### Results for crystals that contain bismuth: formation energy, density and volume per atom

The table lists the formation energy, density and volume per atom of 14 crystals that contain bismuth, as calculated with SevenNet-l3i5 in SevenNet 0.13.0. The column of mean atomic mass requires no calculation, as it is determined by the formula.

```
crystal,structure,formation energy (eV/atom),density (g/cm³),mean atomic mass (u),volume per atom (Å³)
NaNbBi2O6,P4mm,-1.6795,6.864,63,15.2
La2BiO2,I4/mmm,-2.7039,7.208,104,23.9
AuBi,P4/mmm,0.0626,13.782,203,24.5
BiSbP2O8,Pm,-1.9141,5.075,43,14.2
ScPb2BiO6,Fm-3m,-1.5584,8.685,76,14.6
Cd3Bi2,Pn-3m,0.0914,7.067,151,35.5
ScPb2BiO6,Amm2,-1.5819,8.256,76,15.4
GeBi2Te2Se2,I-4m2,-0.1557,7.044,129,30.4
InCoAu2Bi,P3m1,0.1693,11.272,155,22.9
CaTa2Bi2O9,I4/mmm,-2.3487,8.329,69,13.7
Cs2Pb3Bi,R-3m,-0.2172,7.625,183,39.8
YAl2BiO6,I-42m,-2.6517,6.981,45,10.7
HgBiO2,P6_3/mmc,-0.6325,9.031,110,20.3
B4BiP3,Amm2,0.0142,5.243,43,13.7
```

The volume per atom broadly follows the mean atomic mass: where the mean atomic mass is higher, the volume per atom is mostly larger too. The tendency does not hold for every pair. For AuBi, the mean atomic mass is higher than for Cd3Bi2 (203 u and 151 u), but the volume per atom is smaller (24.5 Å³ and 35.5 Å³).